**Computed formation energy, mean nearest-neighbour distance and density, crystals that contain bismuth**

The formation energy, mean nearest-neighbour distance and density shown here were calculated for 13 crystals that contain bismuth with VASP 6.6.1 at the PBE level. The mean atomic mass is not a calculated result. It follows from the chemical formula.

| crystal | structure | formation energy (eV/atom) | mean nearest-neighbour distance (Å) | density (g/cm³) | mean atomic mass (u) |
|---|---|---|---|---|---|
| BiSbAsPO10 | P1 | -1.3364 | 1.737 | 4.965 | 43 |
| Li4NbBi2SbO12 | Imm2 | -1.4833 | 1.944 | 4.564 | 43 |
| AlPb2BiO6 | Fm-3m | -1.3916 | 2.136 | 9.354 | 75 |
| La2AlBiO6 | P4/mmm | -2.3399 | 2.138 | 7.008 | 61 |
| Cd3BiO8 | R-3m | -0.1958 | 2.168 | 5.178 | 56 |
| NaZr2BiO6 | P4/mmm | -2.4983 | 2.228 | 5.985 | 51 |
| SrCaHfBiO6 | F-43m | -2.4137 | 2.255 | 6.647 | 61 |
| Bi4TeSO4 | P4/mmm | -0.9204 | 2.549 | 8.994 | 106 |
| Al2BiAs | R3m | -0.1419 | 2.565 | 4.989 | 84 |
| In3Ge2BiSe8 | C222 | -0.2775 | 2.708 | 5.969 | 95 |
| Ti2AlBi | Pmma | -0.0655 | 2.877 | 7.192 | 83 |
| Ba2SrBiP | P4/mmm | -0.9508 | 3.226 | 5.088 | 120 |
| In2AuBi | F-43m | 0.0323 | 3.234 | 10.129 | 159 |

At 3.234 Å, the mean nearest-neighbour distance of In2AuBi is the largest in the table. At 1.737 Å, that of BiSbAsPO10 is the smallest. A larger mean nearest-neighbour distance tends to come with a higher mean atomic mass. NaZr2BiO6 and AlPb2BiO6 go against this. NaZr2BiO6 has the larger mean nearest-neighbour distance (2.228 Å against 2.136 Å), yet its mean atomic mass, 51 u, is lower than that of AlPb2BiO6, 75 u.